# Density and volume per atom in crystals that contain thallium

Calculations with LDA in VASP gave the density and volume per atom of 10 crystals that contain thallium. The table shows the results. Unlike the other columns, the mean atomic mass is not computed. It is fixed by the formula.

```
crystal                     density (g/cm³)  mean atomic mass (u)  volume per atom (Å³)
Ba2V3Tl5O12 (P-42m)                     4.8                  74.6                 25.70
BaTlO3 (cubic perovskite)               8.5                  77.9                 15.21
TlSnCl3 (cubic perovskite)              4.6                  85.9                 30.87
TlSbO2 (R-3m)                           9.1                  89.5                 16.35
MgTl (CsCl type)                        8.4                 114.3                 22.64
TlCl (CsCl type)                        7.9                 119.9                 25.25
GaTl (rock salt)                        9.6                 137.1                 23.66
TlBr (rock salt)                        7.1                 142.1                 33.20
YTl (CsCl type)                         9.6                 146.6                 25.49
YTl (zinc blende)                       6.3                 146.6                 38.59
```

Ba2V3Tl5O12 and YTl (CsCl type) match closely in volume per atom (25.70 Å³, 25.49 Å³). Yet the density of Ba2V3Tl5O12 is 4.8 g/cm³, while that of YTl (CsCl type) is 9.6 g/cm³. The density tends to fall as the volume per atom rises. When the volume per atom is larger, the density is mostly lower. An exception is YTl (CsCl type). Its volume per atom of 25.49 Å³ is larger than the 22.64 Å³ of MgTl. Its density of 9.6 g/cm³ is higher than the 8.4 g/cm³ of MgTl. YTl (CsCl type) is denser than MgTl, although its volume per atom is larger. The reason is that its atoms are heavier on average: 146.6 u against 114.3 u. This is not the only exception. For GaTl and BaTlO3, the volume per atom is 23.66 Å³ and 15.21 Å³, so GaTl has the larger volume per atom. The density is 9.6 g/cm³ for GaTl and 8.5 g/cm³ for BaTlO3, so the density of GaTl is higher. The mean atomic mass of GaTl is 137.1 u, against 77.9 u for BaTlO3. This explains why GaTl is the denser of the two, even with its larger volume per atom.